Estimated Vickers hardness and density of crystals that contain phosphorus

The table lists the estimated Vickers hardness and density of 13 crystals that contain phosphorus, calculated with MACE-MPA-0 in MACE 0.3.16.

| crystal | estimated Vickers hardness (GPa) | density (g/cm³) |
|---|---|---|
| GaIn2As2P (Cm) | 4 | 4.99 |
| In3AsP2 (Cm) | 4 | 4.83 |
| Ga3In3As4P2 (C222) | 4 | 4.93 |
| AlGa3In2As5P (Cm) | 4 | 4.81 |
| AlGaSbP (P222_1) | 5 | 4.16 |
| GaInP2 (R3m) | 5 | 4.28 |
| Al2In3P5 (Imm2) | 6 | 3.81 |
| Al4InAs2P3 (Imm2) | 6 | 3.40 |
| GaP (zinc blende) | 6 | 4.00 |
| GaBP2 (R3m) | 7 | 3.73 |
| GaB2P3 (P3m1) | 7 | 3.59 |
| B7Sb3P4 (R3m) | 9 | 4.58 |
| Al3PN2 (Cmc2_1) | 10 | 2.90 |

The density ranges from 2.90 g/cm³ for Al3PN2 to 4.99 g/cm³ for GaIn2As2P. The estimated Vickers hardness and the density tend to move in opposite directions: a higher estimated Vickers hardness usually comes with a lower density. B7Sb3P4 runs against this tendency: its estimated Vickers hardness is higher than that of Al2In3P5 (9 GPa against 6 GPa), yet its density is higher (4.58 g/cm³ against 3.81 g/cm³).